## Calculation results for crystals that contain germanium, Young's modulus and volume per atom

Below are 10 crystals that contain germanium. For each, the Young's modulus and volume per atom were calculated. The calculations used SevenNet-l3i5 in SevenNet 0.13.0.

```
crystal           Young's modulus (GPa)  volume per atom (Å³)
Si3Ge11Sn2 (Pm)                      69                  24.5
ZrSiGe2O8 (Pmmm)                    277                  10.4
Co2Ni2Si3Ge (Pm)                    115                  12.3
TiCoSi3Ge (C2)                       95                  13.6
Ni6Pd2Si3Ge (Pm)                    101                  12.3
HfTiSi2Ge2 (C2)                     161                  16.2
Si7GeC8 (P3m1)                      313                  10.7
NiPd5Ge3 (Amm2)                      83                  15.0
Si5Ge3Sn4 (Cm)                       56                  27.4
Ru4Si3Ge (P2_1)                     149                  13.7
```

Crystals with a higher Young's modulus mostly have a smaller volume per atom. HfTiSi2Ge2 and TiCoSi3Ge break the tendency. With 161 GPa, the Young's modulus of HfTiSi2Ge2 is higher than the 95 GPa of TiCoSi3Ge. Its volume per atom, 16.2 Å³, is larger than the 13.6 Å³ of TiCoSi3Ge. The volume per atom ranges from 10.4 Å³ for ZrSiGe2O8 to 27.4 Å³ for Si5Ge3Sn4.